The volume per atom, band gap and density of 7 crystals of space group Amm2 that contain oxygen are shown below. They were computed with VASP 6.6.1 at the PBE level. Unlike the other values, the mean atomic mass follows directly from the formula.

| crystal | volume per atom (Å³) | band gap (eV) | mean atomic mass (u) | density (g/cm³) |
|---|---|---|---|---|
| SnBi2O5 | 29.6 | 2.08 | 77.08 | 4.33 |
| Al3Bi2O | 23.8 | 0.00 | 85.82 | 5.99 |
| Sn2TeO3 | 17.4 | 0.00 | 68.84 | 6.55 |
| Ta2NbO4 | 16.0 | 0.00 | 74.11 | 7.68 |
| Na3MgBiO4 | 14.3 | 2.25 | 40.69 | 4.72 |
| Li2AlO2 | 11.2 | 0.00 | 14.57 | 2.17 |
| MgO | 9.6 | 4.44 | 20.15 | 3.48 |

Among these crystals, the volume per atom is largest for SnBi2O5 and smallest for MgO. The values are 29.6 Å³ and 9.6 Å³. The mean atomic mass and the volume per atom tend to rise together. A higher mean atomic mass usually goes with a larger volume per atom.

Compare Al3Bi2O and SnBi2O5. The mean atomic mass is 85.82 u for Al3Bi2O and 77.08 u for SnBi2O5. The volume per atom is 23.8 Å³ for Al3Bi2O and 29.6 Å³ for SnBi2O5. So Al3Bi2O has the higher mean atomic mass but the smaller volume per atom. The table holds 3 crystals that contain bismuth. The mean volume per atom is 22.6 Å³ for these and 13.5 Å³ for the rest.

PBE usually gives band gaps that are smaller than those found by measurement.